# Computed electron affinity, band gap and mean nearest-neighbour distance for films with (110) faces

For 10 films with (110) faces, we calculated the electron affinity, band gap and mean nearest-neighbour distance. The calculations used PBEsol and were carried out in Quantum ESPRESSO 7.5.

```
crystal         crystal structure                     film  electron affinity (eV)  band gap (eV)  mean nearest-neighbour distance (Å)
CaCl2(110)               fluorite                    4.7 Å                   1.868            4.8                               2.6579
NaCl(110)               rock salt                    4.0 Å                   1.952            4.5                               2.6359
RbNaF2(110)                P4/mmm                    7.9 Å                   1.031            4.5                               2.4480
Al7As5P2(110)                   –   14 Å, P at the surface                   4.688            0.7                               2.4089
BeTe(110)             zinc blende                   17.8 Å                   3.757            1.4                               2.4063
Ga5As2P3(110)                   –  10 Å, As at the surface                   4.289            0.7                               2.3482
YN(110)                 rock salt                    6.9 Å                   1.908            1.0                               2.2201
Sc2AlGaN4(110)             P4/mmm                    4.3 Å                   3.263            0.5                               2.0448
ScAlGaN3(110)                I4mm                    4.3 Å                   2.873            1.3                               2.0310
Al2O3(110)                   C2/m                    8.5 Å                   3.176            3.4                               1.7668
```

Look down the table, and a pattern appears. A larger band gap generally goes with a smaller electron affinity. Al2O3(110) and YN(110) break the pattern. The band gap of Al2O3(110), 3.4 eV, is larger than the 1.0 eV of YN(110). Even so, its electron affinity is larger: 3.176 eV against 1.908 eV. On average, the band gap is 0.8 eV for the 3 crystals that contain gallium. For the rest, it is 2.9 eV. The band gap is largest for CaCl2(110) (4.8 eV) and smallest for Sc2AlGaN4(110) (0.5 eV).